Table of crystals of two elements with Fermi velocity, maximum zone-centre phonon frequency without LO shift and density of states near the Fermi level

Here are 12 crystals of two elements with their Fermi velocity, maximum zone-centre phonon frequency without LO shift and density of states near the Fermi level. These values come from PBE calculations run in the unnamed plane-wave code.

| crystal | mean Fermi velocity (×10⁵ m/s) | max. phonon at Γ, no LO shift (cm⁻¹) | DOS within 0.2 eV of the Fermi level (states/eV per atom) |
|---|---|---|---|
| ZnIn (Pmma) | 11.841 | 157 | 0.389 |
| PtBi (NiAs type) | 8.919 | 160 | 0.480 |
| PtTe2 (CdI2 type) | 5.230 | 162 | 0.410 |
| NbIr3 (Cu3Au type) | 5.965 | 163 | 0.401 |
| TaSb (NiAs type) | 2.478 | 166 | 1.413 |
| HfMn (WC type) | 2.748 | 176 | 0.962 |
| NbRh3 (Cu3Au type) | 5.094 | 209 | 0.591 |
| TaW3 (R-3m) | 7.486 | 210 | 0.363 |
| HfGa (WC type) | 3.789 | 213 | 1.081 |
| MoSb (WC type) | 5.088 | 243 | 0.498 |
| AlSn (NiAs type) | 10.709 | 324 | 0.457 |
| LiAl3 (Cu3Au type) | 11.955 | 359 | 0.317 |

If you compare the Fermi velocity column with the maximum zone-centre phonon frequency without LO shift column, there is no clear pattern between them in this set.